### Data on crystals that contain cadmium: volume per atom and density

The values in this table are calculated volume per atom and density for 19 crystals that contain cadmium, obtained with PBEsol as implemented in the unnamed plane-wave code. The mean atomic mass is taken from the formula rather than from the calculations.

| crystal | volume per atom (Å³) | mean atomic mass (u) | density (g/cm³) |
|---|---|---|---|
| ZnCd3Hg2Te6 (P3m1) | 33.223 | 130.78 | 6.537 |
| SrCd2P2 (P-3m1) | 23.109 | 74.88 | 5.380 |
| Cd3SeS2 (P-3m1) | 20.510 | 80.05 | 6.481 |
| Cd3Te2Se (Imm2) | 32.033 | 111.90 | 5.801 |
| Cd6TeSe3S2 (P2) | 24.689 | 91.92 | 6.183 |
| CdZnS2 (R3m) | 21.855 | 60.48 | 4.595 |
| Mg2CdWTe6 (I4/m) | 29.388 | 111.05 | 6.275 |
| CdCuGe2P4 (I-4) | 20.166 | 55.64 | 4.581 |
| Cd2SnO4 (Imma) | 13.947 | 58.22 | 6.932 |
| MgCd2Te3 (Cmc2_1) | 33.910 | 105.32 | 5.157 |
| BeCd5Se3S3 (P3m1) | 24.479 | 75.35 | 5.111 |
| CdHgS2 (R3m) | 25.019 | 94.28 | 6.258 |
| CdTe (NiAs type) | 27.313 | 120.00 | 7.296 |
| ZnCd3O4 (Pmmm) | 12.149 | 58.33 | 7.972 |
| ZnCdHgS3 (Imm2) | 22.936 | 79.09 | 5.726 |
| Zn2Cd5O7 (C2/m) | 12.001 | 57.49 | 7.955 |
| SrCd2Sb2 (P-3m1) | 29.606 | 111.19 | 6.237 |
| CdCoPt2O4 (P2/m) | 11.746 | 78.19 | 11.054 |
| MgZnCd2O4 (P3m1) | 13.901 | 47.31 | 5.652 |

The volume per atom is largest for MgCd2Te3 (33.910 Å³) and smallest for CdCoPt2O4 (11.746 Å³). The volume per atom and the mean atomic mass tend to rise together: a larger volume per atom usually goes with a higher mean atomic mass. CdCuGe2P4 departs from this pattern relative to CdCoPt2O4. Its volume per atom is larger, 20.166 Å³ against 11.746 Å³, while its mean atomic mass is lower, 55.64 u against 78.19 u. Another case runs against the trend: MgCd2Te3 has a larger volume per atom than CdTe (33.910 Å³ and 27.313 Å³), but the mean atomic mass of MgCd2Te3 is lower, with 105.32 u against 120.00 u. The mean volume per atom is 12.749 Å³ for the 5 crystals that contain oxygen and 26.303 Å³ for the others.